The table lists the maximum atomic spin moment and maximum gap near the Fermi level of 11 point defects in crystals that contain oxygen, calculated with HSE06 in VASP.

```
crystal    crystal structure                       defect  max. spin moment of an atom (μB)  max. gap near the Fermi level (eV)
SnO2                    Pbcn                     12.5% Mn                               3.0                                3.39
Ta2O5                   Pmmn                       25% Mn                               2.8                                1.08
Ba2LaRuO6                R-3   Se-doped, cell of 30 atoms                               2.2                                1.47
SrRuTeO6                P312    F-doped, cell of 27 atoms                               1.5                                1.41
In2O3                   R-3c                       25% Cu                               1.0                                2.20
ZrO2                  Pca2_1   Ca-doped, cell of 24 atoms                               0.5                                3.19
Y2CN2O2             P6_3/mmc  C vacancy, cell of 41 atoms                               0.5                                2.77
Li3NbO4                I-43m    N-doped, cell of 32 atoms                               0.5                                2.52
MgMoO4                  C2/m   Ta-doped, cell of 24 atoms                               0.4                                3.52
Sr2SnO4                 Cmce    P-doped, cell of 28 atoms                               0.3                                1.37
LiC2O2                  C2/m    P-doped, cell of 50 atoms                               0.2                                1.93
```

In this table, maximum gap near the Fermi level and maximum atomic spin moment show no clear relation. In this set, the maximum atomic spin moment is largest for SnO2 with 12.5% Mn (3.0 μB) and smallest for P-doped LiC2O2 (0.2 μB).